# Computed values of band gap and effective hole mass for crystals of four elements

For 9 crystals of four elements, the band gap and effective hole mass were calculated with r2SCAN, using VASP 6.6.1, and are given below. No calculation was needed for the mean atomic mass, which followed from the formula.

| crystal | structure | band gap (eV) | hole mass (mₑ) | mean atomic mass (u) |
|---|---|---|---|---|
| LaGeNO2 | I2_12_12_1 | 0.4 | 1.3 | 51.5 |
| Al2GaBiAs2 | I-4m2 | 0.7 | 0.1 | 80.4 |
| ZnGeAsP | P-4 | 1.2 | 0.2 | 61.0 |
| LaAl2AsO6 | R32 | 1.3 | 1.8 | 36.4 |
| Al2Ga2InP5 | R3m | 1.6 | 0.3 | 46.3 |
| LuScIn2N4 | P2/m | 2.1 | 0.4 | 63.2 |
| Zr2HfSiO8 | Pmmm | 2.2 | 2.6 | 43.1 |
| Hf2TiSiO8 | Pm | 2.4 | 1.9 | 46.7 |
| K3NaW2O6 | P-3 | 2.5 | 3.1 | 50.3 |

In most cases, a larger effective hole mass went with a larger band gap. One counterexample was LaGeNO2, whose effective hole mass of 1.3 mₑ was larger than that of ZnGeAsP, at 0.2 mₑ. Its band gap, 0.4 eV, was nevertheless smaller than the 1.2 eV found for ZnGeAsP. Splitting the table into the 3 crystals that contain arsenic and the rest gave mean band gaps of 1.1 eV and 1.9 eV. The largest band gap in the table, 2.5 eV, was found for K3NaW2O6. The smallest, 0.4 eV, was found for LaGeNO2.